We calculated the band gap, electron affinity and ionisation energy of 7 films with (100) faces with PBE, using GPAW 26.7.0, and collected the results in the table below. The calculations were carried out on structures relaxed with PBEsol.

```json
[
  {"crystal": "IrSbTe(100)", "crystal structure": "Pca2_1", "film": "12.8 Å", "band gap (eV)": 0.196, "electron affinity (eV)": 4.6, "ionisation energy (eV)": 4.8},
  {"crystal": "ZrSe2(100)", "crystal structure": "Pca2_1", "film": "6.7 Å", "band gap (eV)": 0.772, "electron affinity (eV)": 3.3, "ionisation energy (eV)": 4.1},
  {"crystal": "AlGaInAs3(100)", "crystal structure": "Imm2", "film": "4.1 Å", "band gap (eV)": 1.533, "electron affinity (eV)": 3.5, "ionisation energy (eV)": 5.0},
  {"crystal": "Ga5As3P2(100)", "crystal structure": "Imm2", "film": "3.9 Å", "band gap (eV)": 1.740, "electron affinity (eV)": 3.5, "ionisation energy (eV)": 5.2},
  {"crystal": "NbNO(100)", "crystal structure": "I4_1md", "film": "3.9 Å", "band gap (eV)": 1.878, "electron affinity (eV)": 4.9, "ionisation energy (eV)": 6.8},
  {"crystal": "Ta2O5(100)", "crystal structure": "Pmmn", "film": "7.7 Å", "band gap (eV)": 2.387, "electron affinity (eV)": 4.0, "ionisation energy (eV)": 6.4},
  {"crystal": "TiO2(100)", "crystal structure": "rutile", "film": "11.5 Å", "band gap (eV)": 1.996, "electron affinity (eV)": 5.6, "ionisation energy (eV)": 7.6}
]
```

Of the crystals listed, Ta2O5(100) had the largest band gap (2.387 eV) and IrSbTe(100) the smallest (0.196 eV). Across the table, the band gap and the ionisation energy mostly increased together. The comparison of ZrSe2(100) with IrSbTe(100) ran counter to this: a band gap of 0.772 eV against 0.196 eV came with an ionisation energy of 4.1 eV against 4.8 eV, so the ionisation energy of ZrSe2(100) was lower.